For 8 crystals that contain gallium, the band gaps were calculated with G0W0@PBEsol using VASP. The results are tabulated below. Before these calculations, the structures were relaxed with rev-vdW-DF2. The mean atomic mass in the table was not a calculated result but followed from the formula.

```
crystal   structure  band gap (eV)  mean atomic mass (u)
GaTe            R3m           0.78                  98.7
GaTe          P-6m2           0.83                  98.7
Ga2PI           R3m           0.87                  74.3
GaIn3Se4       P3m1           0.87                  91.3
Ga2Ge2O5      P-3m1           1.10                  40.5
Ga2B2PN3       Pmm2           2.06                  29.3
Ga2PCl          R3m           2.27                  51.5
GaN        P6_3/mmc           2.42                  41.9
```

In general, the band gap was smaller where the mean atomic mass was higher. Ga2PCl (mean atomic mass 51.5 u, band gap 2.27 eV) and Ga2Ge2O5 (mean atomic mass 40.5 u, band gap 1.10 eV) did not fit: the crystal with the higher mean atomic mass had the larger band gap. The band gap was largest for GaN, with 2.42 eV, and smallest for GaTe (R3m), with 0.78 eV.